## Work function and density of states near the Fermi level in a set of films with (010) faces that contain sulfur

The table below lists the work function and density of states near the Fermi level of 7 films with (010) faces that contain sulfur, all calculated with r2SCAN in VASP. We took the crystal structures as relaxed beforehand with PBEsol.

\begin{tabular}{lrrrr}
\hline
crystal & crystal structure & film & work function (eV) & DOS within 0.2 eV of the Fermi level (states/eV per atom) \\
\hline
Ir3Ru3S2O10(010) & – & 10 Å, S at the surface & 5.5 & 0.553 \\
Ta2S2O3(010) & – & 13 Å, S at the surface & 4.3 & 0.530 \\
TiNiS2(010) & Imm2 & 16.9 Å & 4.9 & 0.451 \\
Pt3TeSe4S(010) & Cm & 5.7 Å & 5.5 & 0.434 \\
Ag3SO3(010) & – & 9 Å, S at the surface & 5.9 & 0.347 \\
MoCS(010) & Cmc2\_1 & 5.0 Å & 4.6 & 0.270 \\
Cu2GeSe2S(010) & Imm2 & 11.5 Å & 4.9 & 0.158 \\
\hline
\end{tabular}

For these crystals, the density of states near the Fermi level and the work function seem to vary independently of each other. The 3 crystals that contain oxygen have a mean density of states near the Fermi level of 0.477 states/eV per atom, the others one of 0.328 states/eV per atom.